### Calculated distance to the site's neighbours, change in volume per atom and maximum atomic spin moment for a set of molybdenum-doped crystals

Unnamed-code calculations with PBEsol give the distance to the site's neighbours, change in volume per atom and maximum atomic spin moment of the 8 molybdenum-doped crystals listed here.

```
crystal  crystal structure                      defect  mean distance to neighbours (Å)  change in volume (%)  max. spin moment of an atom (μB)
WSi2                I4/mmm  Mo-doped, cell of 27 atoms                           2.6442                  1.84                             0.214
InSb           zinc blende  Mo-doped, cell of 32 atoms                           2.6194                 -1.11                             0.636
TiO2                rutile  Mo-doped, cell of 48 atoms                           1.9753                  0.56                             0.676
Cu                     fcc  Mo-doped, cell of 27 atoms                           2.5610                  1.88                             0.470
RbReO4              I4_1/a  Mo-doped, cell of 48 atoms                           1.7735                 -0.05                             0.198
Au                     fcc  Mo-doped, cell of 27 atoms                           2.8653                 -0.02                             2.002
Si                 diamond  Mo-doped, cell of 54 atoms                           2.4250                  0.44                             1.062
FeCo             CsCl type  Mo-doped, cell of 32 atoms                           2.4796                  1.29                             2.773
```

Sorting by maximum atomic spin moment reveals no consistent pattern in the distance to the site's neighbours. Mo-doped FeCo has the largest maximum atomic spin moment (2.773 μB), Mo-doped RbReO4 the smallest (0.198 μB).